# Comparison of ionisation energy and minimum direct gap across films with (110) faces that contain carbon

Calculations with HSE06@PBE in GPAW gave the ionisation energy and minimum direct gap of the 6 films with (110) faces that contain carbon shown below. The crystal structures were relaxed beforehand with PBE.

| crystal | crystal structure | film | ionisation energy (eV) | minimum direct gap (eV) |
|---|---|---|---|---|
| NaC(110) | I4_1/acd | 12.0 Å | 5.858 | 4.4 |
| GeSiC2(110) | I-42d | 7.9 Å, H-capped | 5.420 | 3.2 |
| HfC(110) | zinc blende | 7.1 Å | 3.731 | 1.1 |
| Si3GeC2(110) | C222_1 | 13.7 Å | 5.032 | 1.3 |
| SnC(110) | zinc blende | 3.6 Å, H-capped | 5.523 | 4.1 |
| SiC(110) | zinc blende | 9.2 Å, H-capped | 5.694 | 3.0 |

Crystals with a larger minimum direct gap tend to have a higher ionisation energy as well. Compare GeSiC2(110) and SiC(110). The minimum direct gap is larger for GeSiC2(110) (3.2 eV) than for SiC(110) (3.0 eV), while the ionisation energy is lower for GeSiC2(110) (5.420 eV) than for SiC(110) (5.694 eV). The minimum direct gap ranges from 1.1 eV for HfC(110) to 4.4 eV for NaC(110).